This table collects calculated lattice parameter a, maximum zone-centre phonon frequency without LO shift and minimum optical phonon frequency for 10 crystals of space group Fm-3m that contain bromine. The method throughout is SevenNet-0, and the program is SevenNet.

\begin{tabular}{lrrr}
\hline
crystal & a (Å) & max. phonon at Γ, no LO shift (cm⁻¹) & min. optical phonon at Γ (cm⁻¹) \\
\hline
Rb2TeBrF6 & 9.91 & 416.6 & -86.9 \\
K2TeBrF6 & 9.82 & 415.1 & -101.9 \\
K3PBr6 & 11.40 & 262.3 & -39.2 \\
Rb3PBr6 & 11.62 & 238.5 & -35.0 \\
Cs3PBr6 & 11.91 & 230.5 & -29.1 \\
Tl3PBr6 & 11.28 & 217.9 & -46.6 \\
Ag2SeBr6 & 10.17 & 169.9 & -72.4 \\
Cs2CuAsBr6 & 10.87 & 160.0 & -92.8 \\
Cs2InCuBr6 & 10.94 & 144.2 & -38.7 \\
Cs2InAuBr6 & 11.20 & 137.8 & -69.0 \\
\hline
\end{tabular}

As a rule, crystals with a larger lattice parameter a also have a higher minimum optical phonon frequency, though the tendency is not strict. Compare Tl3PBr6 with Cs2InCuBr6: the lattice parameter a of Tl3PBr6 is larger (11.28 Å against 10.94 Å), while its minimum optical phonon frequency is lower (−46.6 cm⁻¹ against −38.7 cm⁻¹). This runs against the tendency. The lattice parameter a rises at every step along K3PBr6 11.40 Å, Rb3PBr6 11.62 Å, Cs3PBr6 11.91 Å. In this series one element is replaced by the next one down its group, and nothing else changes. Averaged over the 4 crystals that contain phosphorus, the lattice parameter a is 11.55 Å, compared with 10.48 Å for the rest. Cs2CuAsBr6 and Cs2InCuBr6 have nearly the same lattice parameter a (10.87 Å and 10.94 Å), but clearly different minimum optical phonon frequencies: −92.8 cm⁻¹ and −38.7 cm⁻¹.

When checking the phonon frequencies below, look first for negative entries. Each of them marks an imaginary frequency, which means the structure is not stable in the form listed.